# Crystals that contain indium: density and volume per atom

Table entries give the density and volume per atom for 19 crystals that contain indium. These values come from LDA calculations carried out in VASP. The column of mean atomic masses is derived from the formula, not from the calculations.

| crystal | structure | density (g/cm³) | volume per atom (Å³) | mean atomic mass (u) |
|---|---|---|---|---|
| Al2InN3 | P3m1 | 4.93 | 11.8 | 35.1 |
| InCuPd | P3m1 | 10.53 | 15.0 | 94.9 |
| GaIn3S4 | I-42m | 5.04 | 22.3 | 67.8 |
| NaInF4 | R-3m | 4.92 | 12.0 | 35.6 |
| AlInBSb3 | Imm2 | 5.47 | 26.2 | 86.3 |
| AlGaIn2Se6 | P-6m2 | 5.59 | 23.8 | 80.0 |
| GaIn2As3 | P3m1 | 5.65 | 25.7 | 87.4 |
| Ga5InSb3As3 | P3m1 | 5.64 | 25.8 | 87.8 |
| AlIn4BBi4P2 | C222 | 6.71 | 28.8 | 116.2 |
| Ga7InSb8 | P3m1 | 5.74 | 28.5 | 98.6 |
| Zn2AlGa2InO8 | Pm | 6.01 | 10.7 | 38.6 |
| GaInCo4 | P-6m2 | 9.72 | 12.0 | 70.0 |
| AlInCu2O4 | P2/m | 6.05 | 11.4 | 41.6 |
| InNi | P6/mmm | 8.86 | 16.3 | 86.8 |
| Ga5InSbP5 | P3m1 | 4.71 | 21.8 | 61.7 |
| AlInP2 | P-4m2 | 3.79 | 22.3 | 50.9 |
| In2Ni6C | Fm-3m | 9.66 | 11.3 | 66.0 |
| GaInBi2O6 | P-3m1 | 8.09 | 14.3 | 69.8 |
| In2CS | P3m1 | 5.67 | 20.0 | 68.4 |

The mean atomic mass and the volume per atom tend to increase together. GaInCo4 and AlInP2 run against this tendency. GaInCo4 has the higher mean atomic mass (70.0 u against 50.9 u), yet its volume per atom is smaller (12.0 Å³ against 22.3 Å³).

Among the 4 entries that contain antimony, the mean volume per atom is 25.6 Å³. Among the other entries, it is 17.2 Å³. With mean atomic masses of 87.4 u and 86.8 u, GaIn2As3 and InNi are close in mean atomic mass. In volume per atom they are far apart, at 25.7 Å³ and 16.3 Å³.

With LDA, volumes usually come out slightly too small. The densities are correspondingly slightly too high.